Distance to the site's neighbours and change in volume per atom of point defects in crystals that contain magnesium: calculated values

We calculated the distance to the site's neighbours and change in volume per atom of 9 point defects in crystals that contain magnesium using PBE as implemented in GPAW. The table below collects the values.

| crystal | crystal structure | defect | mean distance to neighbours (Å) | change in volume (%) |
|---|---|---|---|---|
| MgAl3B8 | P6/mmm | 3.12% C | 1.70 | −0.2 |
| MgZnSn2O6 | R3 | Al-doped, cell of 40 atoms | 1.95 | −0.4 |
| Mg3ZnO4 | P4/mmm | N-doped, +1.6% biaxial strain in the (001) plane, cell of 32 atoms | 2.12 | −0.3 |
| Mg3ZnF8 | Pmmm | Ag-doped, cell of 36 atoms | 2.21 | 2.7 |
| Mg3Zn4CdS8 | Pm | 25% Al | 2.34 | 1.6 |
| MgZn5S6 | P3m1 | Se-doped, cell of 36 atoms | 2.49 | 0.8 |
| MgCuP | Pnma | Pb-doped, cell of 24 atoms | 2.76 | 9.6 |
| Mg3PbTe2Se2 | R3m | Ag-doped, cell of 32 atoms | 2.92 | 0.0 |
| MgTe | zinc blende | 12.5% Sb | 3.06 | 3.8 |

The largest change in volume per atom belonged to Pb-doped MgCuP (9.6 %), the smallest to Al-doped MgZnSn2O6 (−0.4 %). Where the distance to the site's neighbours was larger, the change in volume per atom was usually larger too. A counterexample came from Ag-doped Mg3PbTe2Se2 and Ag-doped Mg3ZnF8: with 2.92 Å the distance to the site's neighbours of Ag-doped Mg3PbTe2Se2 was larger than the 2.21 Å of Ag-doped Mg3ZnF8, but its change in volume per atom of 0.0 % was smaller than 2.7 %.